# Electron affinity, minimum direct gap and ionisation energy across films that contain oxygen

Here we have 10 films that contain oxygen, and the table gives their electron affinity, minimum direct gap and ionisation energy as we calculate them with r2SCAN+rVV10 in VASP. The structures we start from come out of an earlier relaxation with PBEsol, not with the method used here.

| crystal | crystal structure | film | electron affinity (eV) | minimum direct gap (eV) | ionisation energy (eV) |
|---|---|---|---|---|---|
| SiGeO4(010) | Cmmm | 12.3 Å | 5.269 | 2.93 | 8.156 |
| TiGe2O6(001) | C2 | 17.3 Å | 4.545 | 4.30 | 8.749 |
| SiO2(0001) | P3_221 | 9.1 Å | 4.440 | 4.31 | 8.702 |
| GaBiO3(11-20) | R3c | 8.3 Å | 4.041 | 2.64 | 6.679 |
| Al2CO(11-20) | P-6m2 | 3.5 Å | 3.212 | 2.79 | 5.685 |
| YCuO2(11-20) | R-3m | 7.0 Å | 1.708 | 2.58 | 4.111 |
| RbSO2F(001) | P2_1/m | 6.8 Å | 1.706 | 4.90 | 6.598 |
| LaTaO4(001) | P2_1/c | 3.8 Å | 1.435 | 4.73 | 6.161 |
| NaLaO2(001) | I4_1/amd | 14.2 Å | 0.906 | 2.45 | 3.353 |
| La2O3(10-11) | P-3m1 | 8.9 Å | 0.826 | 1.55 | 2.363 |

The table shows a clear tendency. Crystals whose minimum direct gap is larger mostly have an ionisation energy that is higher too. RbSO2F(001) breaks this: its minimum direct gap is 4.90 eV against 4.30 eV for TiGe2O6(001), so it has the larger minimum direct gap, yet its ionisation energy of 6.598 eV is lower than the 8.749 eV of TiGe2O6(001). The minimum direct gap runs from 1.55 eV for La2O3(10-11) up to 4.90 eV for RbSO2F(001).